The 10 crystals with the Heusler structure in the table were treated with PET-MAD-S 1.6 in UPET, and their density, lattice parameter a and elastic constant C44 are given as calculated.

```
crystal  density (g/cm³)  a (Å)  C44 (GPa)
Ba2AuP              6.83  7.877      16.64
Ca2AuP              5.68  7.118      21.73
PtWGe2             14.47  6.220      54.23
Li2AlTl             5.76  6.564      51.38
AlRu2W             12.06  6.104      97.49
Sr2AuP              6.35  7.500      19.75
TiTaCu2            10.15  6.153      46.65
Li2AlIn             3.75  6.511      55.66
TiAlRu2             8.29  6.054      93.65
Sr2LaIn             4.92  8.336      12.49
```

At the top of the elastic constant C44 scale stands AlRu2W with 97.49 GPa, at the bottom Sr2LaIn with 12.49 GPa. The lattice parameter a broadly decreases as the elastic constant C44 increases across the table. One departure from this trend concerns Li2AlIn and TiTaCu2. Although the elastic constant C44 of Li2AlIn is higher (55.66 GPa versus 46.65 GPa), its lattice parameter a is larger (6.511 Å versus 6.153 Å). Of the crystals listed, 4 contain aluminium. Their elastic constant C44 averages 74.55 GPa, that of the others 28.58 GPa. In the series Ca2AuP 21.73 GPa, Sr2AuP 19.75 GPa, Ba2AuP 16.64 GPa, where a single element descends one group of the periodic table, the elastic constant C44 drops at each step.